**Computed volume per atom and formation energy of crystals with the rock-salt structure**

Below are 8 crystals with the rock-salt structure. Their volume per atom and formation energy come from calculations with PET-MAD-S 1.6, run in UPET. The mean atomic mass follows from the formula alone. No calculation of the crystal is needed for it.

```
crystal  mean atomic mass (u)  volume per atom (Å³)  formation energy (eV/atom)
NbN                      53.5                 10.79                     -1.1294
TaC                      96.5                 11.10                     -0.7302
NaH                      12.0                 13.69                     -0.2560
NbS                      62.5                 16.12                     -0.6060
CdAs                     93.7                 21.89                      0.0720
GeSe                     75.8                 22.41                     -0.1407
SnSe                     98.8                 27.40                     -0.4193
PbSe                    143.1                 29.60                     -0.6854
```

For the volume per atom, the two ends of the range are PbSe and NbN. PbSe sits at the top with 29.60 Å³, and NbN sits at the bottom with 10.79 Å³. On the whole, a higher mean atomic mass goes with a larger volume per atom in this table. A few crystals may not follow this. TaC and NbS go against this tendency. TaC has the higher mean atomic mass of the two (96.5 u and 62.5 u), but its volume per atom of 11.10 Å³ is smaller than that of NbS, which is 16.12 Å³. It helps to look at a subset. Among the crystals, 3 contain selenium. Their mean volume per atom is 26.47 Å³, against 14.72 Å³ for the remaining ones.